### Calculated defect formation energy and maximum shift of a host atom of point defects in crystals that contain palladium

The table below lists the defect formation energy and maximum shift of a host atom of 9 point defects in crystals that contain palladium, all calculated with r2SCAN in VASP 6.6.1.

| crystal | crystal structure | defect | defect formation energy (eV) | max. shift of a host atom (Å) |
|---|---|---|---|---|
| BaPd2 | cubic Laves | O interstitial, cell of 25 atoms | -1.09 | 0.35 |
| PdPb2 | I4/mcm | Pd vacancy, cell of 23 atoms | -0.01 | 0.04 |
| Y2Pd2Pb | P4/mbm | Pd-on-Pb antisite, cell of 30 atoms | 0.38 | 0.09 |
| PdPtSi2 | P2_1/m | Pd vacancy, cell of 31 atoms | 1.73 | 0.27 |
| PdSi | Pnma | Si-on-Pd antisite, cell of 32 atoms | 2.01 | 0.11 |
| TiPd5Si | P4/mmm | Pd vacancy (11-fold site), cell of 27 atoms | 2.17 | 0.08 |
| TlPd5As | P4/mmm | Tl vacancy, cell of 27 atoms | 2.44 | 0.09 |
| Sr2PdO3 | Immm | Sr interstitial, cell of 31 atoms | 2.51 | 0.60 |
| PdPtGe | P-62m | Pt-on-Ge antisite (next to 3 Pd and 6 Pt), cell of 27 atoms | 3.05 | 0.16 |

In this set, no crystal exceeds the Sr interstitial in Sr2PdO3 in maximum shift of a host atom (0.60 Å), and none falls below the Pd vacancy in PdPb2 (0.04 Å). In this table, the maximum shift of a host atom and the defect formation energy show no clear relation to each other. We treat the defects as neutral, and take the pure elements as the source and sink of the exchanged atoms.